# Calculated longitudinal speed of sound, density, bulk modulus and transverse speed of sound for crystals that contain zinc

I calculated the longitudinal speed of sound, density, bulk modulus and transverse speed of sound for 16 crystals that contain zinc with PET-MAD-S 1.6, using UPET, and put the results in the table below.

```
crystal          structure  longitudinal speed of sound (km/s)  density (g/cm³)  bulk modulus (GPa)  transverse speed of sound (km/s)
Zn2Hg3Te4Se           Imm2                               3.076            6.986                43.5                             1.559
ZnCdTe2             Pmc2_1                               3.344            5.669                42.2                             1.675
Zn2Cd2Te3Se            R3m                               3.479            5.623                44.0                             1.791
Zn3Cd3Te4SeS            P1                               3.572            5.511                45.5                             1.837
RbK3ZnP2               R3m                               3.592            2.226                18.3                             1.869
Zn2Cd3HgS6            P3m1                               4.137            5.068                62.3                             1.902
ZnSn3Te4             Pm-3m                               3.363            6.391                41.1                             1.912
Zn5HgTe4Se2           P3m1                               3.614            5.986                48.1                             1.941
ZnCdSeS               P3m1                               4.192            4.986                59.8                             2.049
Zn2HgS3               P3m1                               4.250            5.478                67.1                             2.088
Zn6Te5Se                Cm                               3.816            5.585                48.7                             2.095
Mg2ZnCdSe4              Cm                               4.199            4.338                50.6                             2.117
Zn2Si         antifluorite                               4.529            5.210                73.0                             2.207
Zn2TeSe               R-3m                               4.131            6.650                68.1                             2.263
Zn4TeS3               Amm2                               4.785            4.634                65.5                             2.564
Li4Zn4Sb3P           P-43m                               4.398            4.824                47.4                             2.672
```

Zn2Si has the highest bulk modulus in the table (73.0 GPa), and RbK3ZnP2 has the lowest bulk modulus (18.3 GPa). There is a general tendency for the bulk modulus to be higher where the longitudinal speed of sound is higher, with some exceptions. Li4Zn4Sb3P and Zn2TeSe go against it. The longitudinal speed of sound of Li4Zn4Sb3P is higher than that of Zn2TeSe (4.398 km/s and 4.131 km/s), but the bulk modulus of Li4Zn4Sb3P is lower: 47.4 GPa compared with 68.1 GPa.